The table lists the minimum direct gap, mean nearest-neighbour distance and effective electron mass of 9 crystals that contain aluminium, calculated with SCAN in VASP.

```
crystal           minimum direct gap (eV)  mean nearest-neighbour distance (Å)  electron mass (mₑ)
AlAuAsCl (R3m)                       1.20                                 2.27               0.264
Al3InO6 (R3)                         4.54                                 1.89               0.388
AlIn5N6 (P31m)                       0.58                                 2.04               0.076
SrZrAl2O6 (R32)                      3.97                                 1.95               1.412
ScAl3N4 (Cm)                         4.43                                 1.91               0.326
ZrAl2PbO6 (R32)                      3.13                                 1.97               1.290
La2YAlO6 (P3m1)                      3.38                                 2.19               0.633
AlGaO3 (I4/mcm)                      1.04                                 1.88               0.208
Al3GaSb4 (P-4m2)                     1.04                                 2.67               0.146
```

Of all entries, Al3InO6 has the largest minimum direct gap, 4.54 eV, and AlIn5N6 the smallest, 0.58 eV. Where the minimum direct gap is larger, the effective electron mass is usually larger too.

The tendency does not hold for ScAl3N4 and ZrAl2PbO6. With 4.43 eV against 3.13 eV, ScAl3N4 leads in minimum direct gap, while its effective electron mass of 0.326 mₑ is smaller than the 1.290 mₑ of ZrAl2PbO6. A further exception is Al3InO6, which has a larger minimum direct gap than SrZrAl2O6 (4.54 eV against 3.97 eV) but a smaller effective electron mass (0.388 mₑ against 1.412 mₑ). The 5 crystals that contain oxygen have a mean minimum direct gap of 3.21 eV, the others a mean of 1.81 eV.